This memo covers 13 crystals that contain gallium. Their volume per atom and formation energy come from MACE-MPA-0+D3(BJ) calculations run in MACE and are given in the table that follows. Do not count the mean atomic mass among the computed results. It is fixed by the formula.

| crystal | structure | mean atomic mass (u) | volume per atom (Å³) | formation energy (eV/atom) |
|---|---|---|---|---|
| AlGa3In2Sb5As | Cm | 95.8 | 29.6 | −0.10 |
| GaTe | P6_3mc | 98.7 | 29.1 | −0.33 |
| GaIn2AsP2 | Imm2 | 72.7 | 24.9 | −0.24 |
| Ga2AsP | R3m | 61.3 | 21.5 | −0.36 |
| GaPO4 | I-4 | 27.4 | 15.1 | −2.31 |
| Ga2InN3 | P3m1 | 49.4 | 12.8 | −0.37 |
| InGaZnO4 | Imma | 44.8 | 11.8 | −1.83 |
| AlGa2N3 | P3m1 | 34.7 | 11.1 | −0.94 |
| GaInO3 | R-3c | 46.5 | 11.0 | −1.85 |
| TiTaGaO6 | P4_2nm | 43.8 | 10.8 | −2.82 |
| Al2GaN3 | P6_3mc | 27.6 | 10.8 | −1.24 |
| Sc8Al2GaInN12 | P-1 | 31.9 | 10.7 | −1.61 |
| AlGaO3 | Cm | 28.9 | 10.1 | −2.65 |

The volume per atom spans a range from 10.1 Å³ for AlGaO3 up to 29.6 Å³ for AlGa3In2Sb5As. In most rows, a higher formation energy is paired with a larger volume per atom. Treat this as a tendency, not a rule.

Al2GaN3 and GaPO4 go against this tendency. The formation energy of Al2GaN3 (−1.24 eV/atom) is higher than that of GaPO4 (−2.31 eV/atom), yet its volume per atom (10.8 Å³) is smaller than the volume per atom of GaPO4 (15.1 Å³). The mean volume per atom is 25.3 Å³ among the 3 crystals that contain arsenic and 13.3 Å³ among those that do not.

These results do not establish that each crystal can be made. Some of them exist only as calculated structures.